**The formation energy and band gap of crystals of space group P6_3mc**

The following table gives calculated values for 10 crystals of space group P6_3mc: the formation energy and band gap, obtained with PBE+D3(BJ) in VASP. Unlike the other columns, the mean atomic mass comes from the formula alone and was not calculated. Band gaps calculated with PBE+D3(BJ) are usually smaller than measured ones.

| crystal | mean atomic mass (u) | formation energy (eV/atom) | band gap (eV) |
|---|---|---|---|
| SnTe2 | 124.64 | -0.14 | 0.0 |
| SnTeSe | 108.43 | -0.10 | 0.0 |
| PtSeS | 102.04 | 0.06 | 0.0 |
| AlGaBAs3 | 55.38 | 0.17 | 0.0 |
| TiTeSe | 84.81 | -0.80 | 0.0 |
| SnSe2 | 92.22 | -0.37 | 0.2 |
| SnS2 | 60.94 | -0.53 | 1.1 |
| GaN | 41.87 | -0.30 | 1.3 |
| SnO2 | 50.24 | -1.57 | 1.6 |
| GeC | 42.32 | 0.34 | 2.1 |

The band gap drops steadily down the group, as the series SnO2 1.6 eV, SnS2 1.1 eV, SnSe2 0.2 eV, SnTe2 0.0 eV shows. The mean atomic mass mostly runs against the band gap: crystals with a larger band gap generally show a lower mean atomic mass. An exception can be seen in SnSe2 and AlGaBAs3. With a band gap of 0.2 eV against 0.0 eV, SnSe2 has the larger band gap, and still its mean atomic mass is higher: 92.22 u against 55.38 u for AlGaBAs3. Averaged over the 4 crystals that contain selenium, the band gap comes to 0.1 eV, compared with 1.0 eV for the rest.